Listed below are 7 films with (110) faces together with their electron affinity and minimum direct gap, as calculated in VASP at the PBEsol level.

| crystal | crystal structure | film | electron affinity (eV) | minimum direct gap (eV) |
|---|---|---|---|---|
| PbS(110) | rock salt | 4.2 Å | 3.10 | 1.928 |
| Ca3SnH2(110) | Cmcm | 20.7 Å | 2.74 | 0.204 |
| PbSe(110) | rock salt | 13.1 Å | 3.97 | 0.766 |
| Mg2CdO3(110) | I4/mmm | 6.7 Å | 3.22 | 2.211 |
| Zn2CdO3(110) | I4/mmm | 4.5 Å | 4.67 | 1.318 |
| HfC(110) | zinc blende | 14.1 Å | 3.02 | 0.366 |
| TiO2(110) | Pbcn | 10.5 Å | 4.72 | 2.669 |

The electron affinity and the minimum direct gap tend to rise together: a larger electron affinity mostly goes with a larger minimum direct gap. The trend does not hold for PbSe(110) and PbS(110). Although the electron affinity of PbSe(110) is larger (3.97 eV against 3.10 eV), its minimum direct gap of 0.766 eV is smaller than the 1.928 eV of PbS(110). With electron affinities of 4.67 eV and 4.72 eV, Zn2CdO3(110) and TiO2(110) are close in this respect, yet the minimum direct gap is 1.318 eV for the one and 2.669 eV for the other. The largest electron affinity in the table belongs to TiO2(110), at 4.72 eV, and the smallest to Ca3SnH2(110), at 2.74 eV.